Here are calculated outward shift of the neighbours, defect formation energy and maximum shift of a host atom for 7 silicon vacancies. The calculations were done with PET-OMat-S+D3(BJ) in UPET.

```
crystal    crystal structure                                                               defect  mean outward shift of neighbours (Å)  defect formation energy (eV)  max. shift of a host atom (Å)
SiGe3O8                 P2/m                                         Si vacancy, cell of 47 atoms                                  0.16                         14.14                          0.235
NaAlSi2O6               C2/c                                         Si vacancy, cell of 39 atoms                                  0.06                         15.01                          0.268
ZnSiAs2                I-42d  Si vacancy, −1% biaxial strain in the (001) plane, cell of 31 atoms                                 -0.42                          2.89                          0.427
SiO2                    Fddd                                         Si vacancy, cell of 35 atoms                                 -0.17                         15.95                          0.723
BaSi2                 P4_332                                         Si vacancy, cell of 47 atoms                                  0.07                          0.08                          0.575
Si5SnC6                 P3m1                           Si vacancy (site 3 of 5), cell of 47 atoms                                  0.19                          7.06                          0.198
Si3Ge3N8                 P-6                                         Si vacancy, cell of 27 atoms                                  0.10                         11.59                          0.196
```

Of all entries, the Si vacancy in Si5SnC6 has the largest outward shift of the neighbours, at 0.19 Å, and the Si vacancy in ZnSiAs2 has the smallest, at -0.42 Å. I see a general tendency for a larger maximum shift of a host atom to go with a smaller outward shift of the neighbours. The Si vacancy in SiGe3O8 does not fit the trend. Compared with the Si vacancy in Si3Ge3N8, its maximum shift of a host atom is larger (0.235 Å against 0.196 Å), while its outward shift of the neighbours is larger (0.16 Å against 0.10 Å).

The defects are neutral, and their energies are for atoms exchanged with the pure elements.